The density of states near the Fermi level, work function and net spin moment per atom given below were computed for 7 films with (110) faces at the WC level, with SIESTA 5.4.2 used for all runs. Structural relaxation was done separately with PBE, and the relaxed structures were used as input.

| crystal | crystal structure | film | DOS within 0.2 eV of the Fermi level (states/eV per atom) | work function (eV) | net moment per atom (μB) |
|---|---|---|---|---|---|
| FeCo(110) | CsCl type | 6.0 Å | 0.751 | 4.7 | 2.27 |
| Fe2NiPt(110) | Pmmm | 6.4 Å | 0.903 | 4.9 | 1.75 |
| Co2PdPt(110) | Pmmm | 4.4 Å | 1.372 | 5.2 | 1.20 |
| MnNi2Sn(110) | Heusler | 8.6 Å | 0.644 | 4.3 | 1.11 |
| MnAlNiPd(110) | P4mm | 8.3 Å | 0.453 | 4.5 | 1.11 |
| ZnFeNiSn(110) | P4mm | 6.4 Å | 0.732 | 4.3 | 0.67 |
| ScTaCo2(110) | P4/mmm | 13.1 Å | 0.878 | 3.5 | 0.19 |

On the whole, work function increases along with net spin moment per atom: where the net spin moment per atom is larger, the work function is usually larger too. An exception is found for FeCo(110) and Co2PdPt(110): FeCo(110) has the larger net spin moment per atom of the two (2.27 μB against 1.20 μB), yet its work function is smaller (4.7 eV against 5.2 eV). The 3 crystals that contain iron have a mean net spin moment per atom of 1.56 μB. For the remaining crystals it is 0.90 μB. The smallest net spin moment per atom is obtained for ScTaCo2(110) (0.19 μB) and the largest net spin moment per atom for FeCo(110) (2.27 μB).